**The ionisation energy, minimum direct gap and electron affinity of films with (110) faces**

For 11 films with (110) faces, the ionisation energy, minimum direct gap and electron affinity were calculated with PBE+D3(BJ) using VASP, and the results are given in the following table. The structures used here had previously been relaxed with PBE.

```json
[
  {"crystal": "GaSb(110)", "crystal structure": "zinc blende", "film": "13.2 Å", "ionisation energy (eV)": 4.482, "minimum direct gap (eV)": 0.53, "electron affinity (eV)": 4.09},
  {"crystal": "SnSeS(110)", "crystal structure": "Imma", "film": "8.1 Å", "ionisation energy (eV)": 5.830, "minimum direct gap (eV)": 0.67, "electron affinity (eV)": 5.16},
  {"crystal": "InAs(110)", "crystal structure": "zinc blende", "film": "6.5 Å", "ionisation energy (eV)": 4.902, "minimum direct gap (eV)": 0.84, "electron affinity (eV)": 4.37},
  {"crystal": "Li3As(110)", "crystal structure": "Fm-3m", "film": "19.5 Å", "ionisation energy (eV)": 3.934, "minimum direct gap (eV)": 1.18, "electron affinity (eV)": 2.75},
  {"crystal": "InAgSe2(110)", "crystal structure": "I-42d", "film": "6.6 Å", "ionisation energy (eV)": 5.653, "minimum direct gap (eV)": 1.34, "electron affinity (eV)": 4.31},
  {"crystal": "CdSe(110)", "crystal structure": "zinc blende", "film": "8.8 Å", "ionisation energy (eV)": 5.736, "minimum direct gap (eV)": 1.35, "electron affinity (eV)": 4.39},
  {"crystal": "SnSiO4(110)", "crystal structure": "I4_1/amd", "film": "7.0 Å", "ionisation energy (eV)": 7.848, "minimum direct gap (eV)": 1.68, "electron affinity (eV)": 6.17},
  {"crystal": "CaO(110)", "crystal structure": "rock salt", "film": "6.8 Å", "ionisation energy (eV)": 3.704, "minimum direct gap (eV)": 2.24, "electron affinity (eV)": 1.47},
  {"crystal": "AgGaS2(110)", "crystal structure": "I-42d", "film": "4.1 Å", "ionisation energy (eV)": 6.329, "minimum direct gap (eV)": 2.64, "electron affinity (eV)": 3.88},
  {"crystal": "AlN(110)", "crystal structure": "zinc blende", "film": "7.8 Å", "ionisation energy (eV)": 5.463, "minimum direct gap (eV)": 2.66, "electron affinity (eV)": 3.22},
  {"crystal": "SiO2(110)", "crystal structure": "–", "film": "12 Å, O at the surface", "ionisation energy (eV)": 8.100, "minimum direct gap (eV)": 3.76, "electron affinity (eV)": 4.37}
]
```

The highest ionisation energy in the table was that of SiO2(110) (8.100 eV), and the lowest was that of CaO(110) (3.704 eV). The ionisation energy and the electron affinity generally rose together: a higher ionisation energy mostly went with a larger electron affinity. Compared with InAs(110), AgGaS2(110) had a higher ionisation energy, 6.329 eV against 4.902 eV, and yet a smaller electron affinity, 3.88 eV against 4.37 eV, contrary to the tendency. A mean ionisation energy of 6.551 eV was found for the 3 crystals that contain oxygen, against 5.291 eV for the rest.